## Films that contain bismuth and their density of states near the Fermi level, surface energy and work function

The following table contains calculated density of states near the Fermi level, surface energy and work function for 9 films that contain bismuth. All calculations used PBEsol and were run in GPAW.

```
crystal         crystal structure    film  DOS within 0.2 eV of the Fermi level (states/eV per atom)  surface energy (J/m²)  work function (eV)
Ga3Bi2As(010)                Imm2  19.4 Å                                                       0.04                    0.4                 4.2
NaBi(110)                  P4/mmm   4.8 Å                                                       0.33                    0.3                 2.9
In2Bi(11-20)                P-6m2   5.4 Å                                                       0.45                    0.3                 4.0
In2Ni3Bi2(001)               C2/m  15.4 Å                                                       0.50                    0.7                 4.0
NiPdBi2(11-20)              P-3m1   8.4 Å                                                       0.59                    0.9                 4.4
Ni3Bi4(001)                  C2/m  16.3 Å                                                       0.60                    0.3                 4.2
InNi2Bi(100)               Pmn2_1   8.0 Å                                                       0.65                    1.0                 4.3
SrBi3(111)             Cu3Au type  11.5 Å                                                       0.67                    0.5                 3.7
MnGaFeBi(100)              Pmn2_1   4.1 Å                                                       1.00                    1.0                 4.3
```

Crystals with a higher surface energy generally also have a larger work function, although the trend is not without exceptions. SrBi3(111) and Ni3Bi4(001) provide a counterexample. The surface energy of SrBi3(111) is higher (0.5 J/m² against 0.3 J/m²), but the work function of SrBi3(111) is smaller (3.7 eV against 4.2 eV).

The values of work function span the interval between 2.9 eV, for NaBi(110), and 4.4 eV, for NiPdBi2(11-20). Averaged over the 4 crystals that contain nickel, the work function is 4.2 eV. For the other crystals the average is 3.8 eV.